Below are 8 crystals of four elements. The formation energy, estimated Vickers hardness and mean nearest-neighbour distance shown for them are PBEsol results from the unnamed code. The mean atomic mass is not a calculated result. It follows directly from the formula.

| crystal | formation energy (eV/atom) | estimated Vickers hardness (GPa) | mean atomic mass (u) | mean nearest-neighbour distance (Å) |
|---|---|---|---|---|
| Al2Ga4PN5 (C2) | -0.638 | 13.50 | 36 | 1.970 |
| Al2Ga4P3N3 (C222) | -0.501 | 10.38 | 39 | 2.049 |
| AlGa5As2P4 (P3m1) | -0.238 | 7.02 | 54 | 2.348 |
| Al2Ga4As3P3 (P1) | -0.399 | 6.92 | 54 | 2.383 |
| SiGeSn4N8 (Pm) | -0.018 | 6.37 | 49 | 1.893 |
| GaInAsN (Pmc2_1) | -0.155 | 6.26 | 68 | 2.140 |
| AlIn2Sb2P (P3m1) | -0.127 | 3.79 | 89 | 2.589 |
| AlIn5Sb3As3 (P3m1) | -0.123 | 3.52 | 99 | 2.661 |

Put the estimated Vickers hardness next to the mean atomic mass. Where the estimated Vickers hardness is higher, the mean atomic mass is mostly lower. Not every pair follows this. For AlGa5As2P4, the estimated Vickers hardness is 7.02 GPa, above the 6.37 GPa of SiGeSn4N8. But the mean atomic mass of AlGa5As2P4 is 54 u, which is higher than the 49 u of SiGeSn4N8. Al2Ga4PN5 has the highest estimated Vickers hardness here, 13.50 GPa. AlIn5Sb3As3 has the lowest, 3.52 GPa. Take the 3 crystals that contain indium as one group. Their estimated Vickers hardness averages 4.52 GPa. Everything else averages 8.84 GPa.

These numbers do not show which crystals can actually be made. A few of them exist only on paper.